Below are volume per atom and effective electron mass of 15 crystals that contain zinc. None of the values is measured. They were computed in SIESTA with PBEsol.

\begin{tabular}{lrr}
\hline
crystal & volume per atom (Å³) & electron mass (mₑ) \\
\hline
MgZnTe2 (R3m) & 31.25 & 0.1 \\
ZnCd4Se5 (I-4m2) & 26.66 & 0.1 \\
MgZnCdSe3 (P3m1) & 25.99 & 0.1 \\
Mg2Zn5CdSe8 (R3m) & 24.55 & 0.1 \\
Zn4TeSeS2 (R3m) & 22.58 & 0.1 \\
MgZn4HgS6 (R3m) & 21.22 & 0.2 \\
ZnCu2SiSe3S (P1) & 20.44 & 0.1 \\
LiZnInS2 (I-4m2) & 19.81 & 0.3 \\
MgZnO2 (Pm) & 11.96 & 0.2 \\
ZnCdGeO4 (Pmma) & 11.84 & 0.2 \\
MgZn4O5 (R3m) & 11.81 & 0.2 \\
Mg3ZnO4 (Imm2) & 11.29 & 0.3 \\
MgZnGe2O6 (Cm) & 11.08 & 0.3 \\
Sc2ZnGeO6 (I4/m) & 10.43 & 1.6 \\
Mg2ZnO3 (Immm) & 9.56 & 0.3 \\
\hline
\end{tabular}

The volume per atom spans from 9.56 Å³ for Mg2ZnO3 to 31.25 Å³ for MgZnTe2. The effective electron mass and the volume per atom tend to move in opposite directions. Crystals with a larger effective electron mass mostly have a smaller volume per atom.

Not every pair fits. For LiZnInS2, the effective electron mass is 0.3 mₑ, larger than the 0.2 mₑ of MgZn4O5. Its volume per atom of 19.81 Å³ is larger than the 11.81 Å³ of MgZn4O5. Mean volume per atom: 11.14 Å³ for the 7 crystals that contain oxygen, 24.06 Å³ for all others.